Here we compare 17 point defects in crystals that contain sulfur. For each one the table gives the maximum shift of a host atom and defect formation energy. The values come from PBE+D3(BJ) calculations in VASP 6.6.1.

| crystal | crystal structure | defect | max. shift of a host atom (Å) | defect formation energy (eV) |
|---|---|---|---|---|
| Pd3P2S8 | P-3m1 | P vacancy, cell of 25 atoms | 1.55 | 2.71 |
| NbSeS | P-3m1 | S vacancy, cell of 23 atoms | 0.36 | 2.89 |
| TiSnTe2S2 | P3m1 | S interstitial, cell of 25 atoms | 1.88 | -0.06 |
| Ga2In2SeS3 | P3m1 | In vacancy (next to 1 Ga and 3 Se), cell of 31 atoms | 1.25 | 2.55 |
| TaMoSe2S2 | P3m1 | Se-on-S antisite (next to 3 Ta), cell of 24 atoms | 0.04 | 0.63 |
| NbMo3S8 | P-6m2 | S vacancy (site 4 of 4), cell of 35 atoms | 0.06 | 2.83 |
| NbWS4 | P-6m2 | Li interstitial, cell of 25 atoms | 0.08 | -2.15 |
| VWSe2S2 | P3m1 | O interstitial, cell of 25 atoms | 0.46 | -0.33 |
| Mo2Se3S | P3m1 | H interstitial, cell of 25 atoms | 0.06 | 0.95 |
| Mo4Se3S5 | P3m1 | S vacancy (site 4 of 5), cell of 35 atoms | 0.08 | 3.35 |
| PtSnSe2S2 | P3m1 | Se-on-Sn antisite, cell of 24 atoms | 0.02 | 2.11 |
| Ti2Se3S | P3m1 | S vacancy, cell of 23 atoms | 0.17 | 3.35 |
| PtSeS | P3m1 | Cu interstitial, cell of 28 atoms | 0.22 | 1.47 |
| SnS2 | CdI2 type | Sn vacancy, cell of 26 atoms | 0.76 | 4.47 |
| W2Mo2Se7S | P3m1 | Se vacancy (site 4 of 7), cell of 35 atoms | 0.09 | 3.07 |
| ZrHfSe3S | P3m1 | Se-on-S antisite, cell of 24 atoms | 0.03 | 0.50 |
| ZrSnTe2S2 | P3m1 | Sn-on-S antisite (next to 3 Zr), cell of 24 atoms | 0.20 | 2.68 |

The maximum shift of a host atom neither rises nor falls in any clear way with the defect formation energy here. Group the crystals. Those that contain tungsten (3 of them) average 0.20 eV in defect formation energy. The remaining ones average 2.17 eV. The defects are neutral. Their energies are for atoms exchanged with the pure elements.